Computed refractive index at 193 nm and onset of strong absorption for a set of crystals that contain selenium

For 7 crystals that contain selenium, the refractive index at 193 nm and onset of strong absorption were determined by calculation. The method was r2SCAN and the code was VASP.

```
crystal,structure,refractive index at 193 nm,onset of absorption above 10 per μm (eV)
Mg4SeO3,Pm-3m,2.8,5.19
Mg3ZnSe2S2,Pm,2.6,4.16
Mg3ZnSe2S2,Cmm2,2.6,4.15
Mg3ZnSe4,P-43m,2.2,3.81
GaCuSe2,I-42d,2.0,1.85
In4Cu4Se7S,Imm2,1.9,1.56
Ag2HgSnSe2S2,Fmm2,2.1,1.56
```

A higher onset of strong absorption is, for the most part, accompanied by a higher refractive index at 193 nm. Comparing GaCuSe2 with Ag2HgSnSe2S2 illustrates a departure from the trend. With an onset of strong absorption of 1.85 eV against 1.56 eV, GaCuSe2 might be expected to follow the pattern, yet its refractive index at 193 nm of 2.0 is lower than the 2.1 found for Ag2HgSnSe2S2.